Young's modulus, bulk modulus and mean nearest-neighbour distance computed for crystals of space group P4/mmm that contain oxygen

For 12 crystals of space group P4/mmm that contain oxygen, the table reports the Young's modulus, bulk modulus and mean nearest-neighbour distance, computed at the MACE-MPA-0 level in MACE.

| crystal | Young's modulus (GPa) | bulk modulus (GPa) | mean nearest-neighbour distance (Å) |
|---|---|---|---|
| YCd4SbS2O2 | 52.27 | 58.4 | 2.475 |
| Mg2ZnSnO4 | 105.38 | 137.8 | 2.257 |
| TiCdTeO2 | 115.01 | 93.3 | 2.278 |
| SrAl2SnO6 | 137.73 | 165.4 | 2.034 |
| Mg2ZrTiO6 | 173.97 | 178.4 | 2.123 |
| LiSn2BiO6 | 175.20 | 149.9 | 2.185 |
| Sr2GePbO6 | 180.28 | 126.3 | 2.126 |
| KLaSn2O6 | 207.54 | 147.5 | 2.208 |
| Cs2NbSbO6 | 218.10 | 126.5 | 2.254 |
| NbAlPb2O6 | 231.40 | 166.2 | 2.118 |
| Ca2TaAlO6 | 246.87 | 180.3 | 2.054 |
| CaHfAl2O6 | 291.62 | 190.0 | 1.981 |

Values of the mean nearest-neighbour distance lie between 1.981 Å, for CaHfAl2O6, and 2.475 Å, for YCd4SbS2O2. In general, a larger mean nearest-neighbour distance is accompanied by a lower bulk modulus, with some exceptions. The tendency does not hold for Mg2ZnSnO4 and Sr2GePbO6. Although the mean nearest-neighbour distance of Mg2ZnSnO4 is larger (2.257 Å compared with 2.126 Å), its bulk modulus, 137.8 GPa, is higher than that of Sr2GePbO6, 126.3 GPa.